This table holds calculated minimum direct gaps for 8 crystals of space group P6_3mc. The calculations used r2SCAN+rVV10 as implemented in VASP. All structures had been relaxed with r2SCAN+D3(BJ) prior to the calculations. The column of mean atomic mass comes from the chemical formula alone.

```
crystal	minimum direct gap (eV)	mean atomic mass (u)
BiTeI	1.531	154.49
PbI2	2.612	153.67
BiTeBr	1.433	138.83
BiTeCl	1.508	124.01
BiTeF	1.650	118.53
WAsBr	1.151	112.89
GaInTe2	0.626	109.94
GaInTeSe	0.367	97.78
```

In most cases, the mean atomic mass is higher where the minimum direct gap is larger. One case against the trend: for BiTeF the minimum direct gap is 1.650 eV and the mean atomic mass is 118.53 u, for BiTeBr the minimum direct gap is 1.433 eV and the mean atomic mass is 138.83 u. The larger minimum direct gap here comes with the lower mean atomic mass. The largest minimum direct gap belongs to PbI2, at 2.612 eV. The smallest minimum direct gap belongs to GaInTeSe, at 0.367 eV.